# Computed values of formation energy, minimum direct gap and density for crystals of space group Imm2 that contain sulfur

For 6 crystals of space group Imm2 that contain sulfur, the formation energy, minimum direct gap and density were calculated with r2SCAN, using VASP, and are given below.

```
crystal	formation energy (eV/atom)	minimum direct gap (eV)	density (g/cm³)
Zn2Hg2PbS5	-0.53	1.5	6.12
Cd5TeSe3S	-0.71	0.9	5.42
In2SeS2	-0.70	0.7	4.46
Ga2SeS2	-0.77	1.3	4.10
Al2SeS2	-1.16	1.6	2.87
Mg5TeSeS3	-1.47	2.6	2.79
```

In most cases, a higher density went with a higher formation energy. The tendency did not hold for Cd5TeSe3S and In2SeS2. Cd5TeSe3S had a density of 5.42 g/cm³ and a formation energy of −0.71 eV/atom, while In2SeS2 had 4.46 g/cm³ and −0.70 eV/atom, so the higher density came with the lower formation energy.

Whether every crystal listed can actually be made was not shown by these calculations. Some exist only on paper.